Crystals that contain sulfur: band gap and effective electron mass

This page collects 8 crystals that contain sulfur together with their band gap and effective electron mass, which we calculated with MS2 using GPAW 26.7.0. Before these calculations, all structures were relaxed with r2SCAN+D3(BJ).

| crystal | structure | band gap (eV) | electron mass (mₑ) |
|---|---|---|---|
| SiS2 | P4_2/nmc | 2.07 | 0.40 |
| GeS2 | P4_2/nmc | 1.71 | 0.25 |
| SiGeS4 | I4_1/a | 1.65 | 0.41 |
| Al2SeS | P-6m2 | 1.60 | 0.53 |
| ZrHfSn2S8 | Pm | 1.28 | 0.79 |
| Ga3InSe3S | P3m1 | 1.09 | 0.18 |
| ZrPtSe2S2 | Pm | 0.69 | 0.39 |
| TiSn2Se5S | P3m1 | 0.33 | 0.72 |

The band gap does not follow the effective electron mass in any recognisable pattern across this set. ZrHfSn2S8 shows the largest effective electron mass in this set, 0.79 mₑ, and Ga3InSe3S the smallest, 0.18 mₑ.